For 10 crystals of the NiAs type I ran PBEsol calculations in the unnamed code. The table shows the resulting lattice parameter c and density.

```
crystal   c (Å)  density (g/cm³)
HfN      5.3907            14.00
PtSb     5.4611            12.77
PtAs     5.4061            12.76
InAu     5.5486            11.82
AuSn     5.5404            11.62
ThBi     7.8661            10.80
PdTe     5.6121             9.25
InSn     6.4513             6.85
GaP      6.0741             5.02
AlAs     5.9661             4.70
```

The lattice parameter c ranges from 5.3907 Å for HfN up to 7.8661 Å for ThBi. In general, the lattice parameter c goes down as the density goes up. Where the density is higher, the lattice parameter c tends to be smaller. It doesn't hold for every pair. For ThBi I get a density of 10.80 g/cm³ and a lattice parameter c of 7.8661 Å, for AlAs a density of 4.70 g/cm³ and a lattice parameter c of 5.9661 Å, so ThBi has the higher density but its lattice parameter c is larger.